### Comparison of density of states near the Fermi level and change in volume per atom across point defects in crystals that contain carbon

For 11 point defects in crystals that contain carbon, the density of states near the Fermi level and change in volume per atom were calculated with LDA in GPAW. The results follow.

| crystal | crystal structure | defect | DOS within 0.4 eV of the Fermi level (states/eV per atom) | change in volume (%) |
|---|---|---|---|---|
| Cr2GaC | P6_3/mmc | 25% N | 0.92 | 0.132 |
| Co2C | Pnnm | 25% P | 0.91 | 5.466 |
| Cr2AlC | P6_3/mmc | 25% Ni | 0.68 | -0.355 |
| TaMoC2 | P-6m2 | Mn-doped, cell of 36 atoms | 0.42 | -1.684 |
| NbC | rock salt | 25% Sn | 0.41 | 4.969 |
| TaVC2 | R-3m | Ti-doped, cell of 28 atoms | 0.41 | -0.823 |
| TiTa2NbC4 | Cmmm | 25% Ge | 0.40 | 15.054 |
| NbSiC2 | P6_3mc | Ta-doped, cell of 32 atoms | 0.38 | 0.051 |
| Ti3Nb3Al2C4 | P3m1 | 25% Hg | 0.36 | 1.466 |
| HfTaC2 | R-3m | Zr-doped, cell of 28 atoms | 0.27 | 0.227 |
| Si7Ge6C | Cm | 7.14% Ga | 0.13 | 0.494 |

Cr2GaC with 25% N shows the highest density of states near the Fermi level of the set, 0.92 states/eV per atom, and Si7Ge6C with 7.14% Ga the lowest, 0.13 states/eV per atom. The data give no clear trend of density of states near the Fermi level with change in volume per atom.